Electronic permittivity, lattice parameter a and density in crystals with the cubic perovskite structure that contain fluorine

Listed here are 8 crystals with the cubic perovskite structure that contain fluorine with their electronic permittivity, lattice parameter a and density, as calculated with PBE in VASP. I expect PBE to give slightly too large volumes and, as a result, slightly too low densities.

```
crystal  electronic relative permittivity  a (Å)  density (g/cm³)
KCaF3                                 2.0  4.481             2.51
KMgF3                                 2.1  4.046             3.02
LiCdF3                                2.2  4.416             3.40
RbMgF3                                2.2  4.123             3.95
CsSrF3                                2.2  4.831             4.09
CsMgF3                                2.4  4.247             4.64
BaLiF3                                2.6  4.030             5.11
CsHgF3                                3.2  4.673             6.36
```

The highest density in the table belongs to CsHgF3 (6.36 g/cm³), the lowest to KCaF3 (2.51 g/cm³). On the whole, the electronic permittivity is higher where the density is higher. In the series KMgF3 3.02 g/cm³, RbMgF3 3.95 g/cm³, CsMgF3 4.64 g/cm³ a single element is replaced by the next one down its group each time, and each replacement raises the density.